# Computed maximum zone-centre phonon frequency without LO shift, mean nearest-neighbour distance and minimum optical phonon frequency of crystals of three elements

For 16 crystals of three elements, the maximum zone-centre phonon frequency without LO shift, mean nearest-neighbour distance and minimum optical phonon frequency given here were computed at the PBE level using the unnamed plane-wave code. The mean atomic mass column follows from the formula of each crystal and is included for reference.

| crystal | max. phonon at Γ, no LO shift (cm⁻¹) | mean atomic mass (u) | mean nearest-neighbour distance (Å) | min. optical phonon at Γ (cm⁻¹) |
|---|---|---|---|---|
| CrWO6 (P4mm) | 1020.23 | 41.5 | 1.723 | −663.87 |
| Na2SO4 (Cmcm) | 1145.25 | 20.3 | 1.746 | 41.40 |
| AlGa4N5 (I-4m2) | 741.06 | 37.6 | 1.950 | 126.80 |
| InCuO (C2/m) | 633.50 | 64.8 | 1.996 | −58.53 |
| SrGeO3 (R32) | 724.11 | 41.6 | 2.053 | −48.85 |
| ZrTi7N4 (Amm2) | 617.51 | 40.2 | 2.079 | 70.07 |
| TiWN2 (R-3m) | 559.18 | 64.9 | 2.131 | 119.26 |
| Hf2W2C3 (R-3m) | 659.57 | 108.7 | 2.197 | 47.57 |
| Ni4Si3Ge (R3) | 353.19 | 49.0 | 2.384 | 99.78 |
| Ti2MnIr (P4/mmm) | 380.23 | 85.7 | 2.605 | 161.21 |
| In2AsP (I-42d) | 301.67 | 83.9 | 2.610 | 56.10 |
| MgCdTe2 (I-42d) | 245.85 | 98.0 | 2.830 | 41.64 |
| InMo3Te3 (P6_3/m) | 267.79 | 112.2 | 2.869 | 28.44 |
| Y3ScAu4 (Im-3m) | 161.01 | 137.4 | 3.083 | −26.14 |
| Eu2TeS (P4/mmm) | 151.63 | 115.9 | 3.118 | 44.62 |
| Cs2RbI3 (I4/mmm) | 63.65 | 122.0 | 3.819 | 18.22 |

The largest mean nearest-neighbour distance in the table belongs to Cs2RbI3 (3.819 Å), and the smallest to CrWO6 (1.723 Å). In general, the mean nearest-neighbour distance falls as the maximum zone-centre phonon frequency without LO shift rises, though not in every case. One departure concerns Hf2W2C3 and ZrTi7N4. The maximum zone-centre phonon frequency without LO shift is 659.57 cm⁻¹ for Hf2W2C3 and 617.51 cm⁻¹ for ZrTi7N4, while the mean nearest-neighbour distance is 2.197 Å and 2.079 Å respectively, so the mean nearest-neighbour distance of Hf2W2C3 is larger despite the higher maximum zone-centre phonon frequency without LO shift. By convention, imaginary phonon frequencies are reported in the table as negative numbers. A structure with such a frequency is not stable in its present form.